### Transverse speed of sound, maximum zone-centre phonon frequency without LO shift and mean nearest-neighbour distance of crystals that contain cobalt

Calculations with MACE-MPA-0, performed in MACE, provide the transverse speed of sound, maximum zone-centre phonon frequency without LO shift and mean nearest-neighbour distance of the 11 crystals that contain cobalt tabulated below.

| crystal | structure | transverse speed of sound (km/s) | max. phonon at Γ, no LO shift (cm⁻¹) | mean nearest-neighbour distance (Å) |
|---|---|---|---|---|
| VCo2Si6 | P-3m1 | 3.682 | 369.8 | 2.3173 |
| FeCo7Ni8 | Fmmm | 3.560 | 278.1 | 2.4704 |
| V2MnCo | P4/mmm | 2.919 | 296.3 | 2.4857 |
| CoNi6Pd | P4/mmm | 3.200 | 255.5 | 2.4928 |
| TiAlCo2 | P4/mmm | 3.509 | 366.8 | 2.5286 |
| Fe3Co2Pt | P4/mmm | 2.399 | 254.1 | 2.5326 |
| Co3Ru | Cmmm | 3.480 | 207.9 | 2.5537 |
| Al2CoPt | P4/mmm | 2.670 | 324.6 | 2.5897 |
| AlInCoRu | P4mm | 2.870 | 253.8 | 2.6043 |
| Al5Co | P4/mmm | 3.223 | 282.5 | 2.6362 |
| BaLi9Co2 | P6/mmm | 2.134 | 338.0 | 2.6589 |

The data suggest an inverse link between transverse speed of sound and mean nearest-neighbour distance, in the sense that a smaller mean nearest-neighbour distance is mostly found together with a higher transverse speed of sound. Against this tendency, Al5Co has a higher transverse speed of sound than Fe3Co2Pt (3.223 km/s and 2.399 km/s) but a larger mean nearest-neighbour distance (2.6362 Å and 2.5326 Å). The highest transverse speed of sound in the table belongs to VCo2Si6 (3.682 km/s), whereas the lowest transverse speed of sound is found for BaLi9Co2 (2.134 km/s).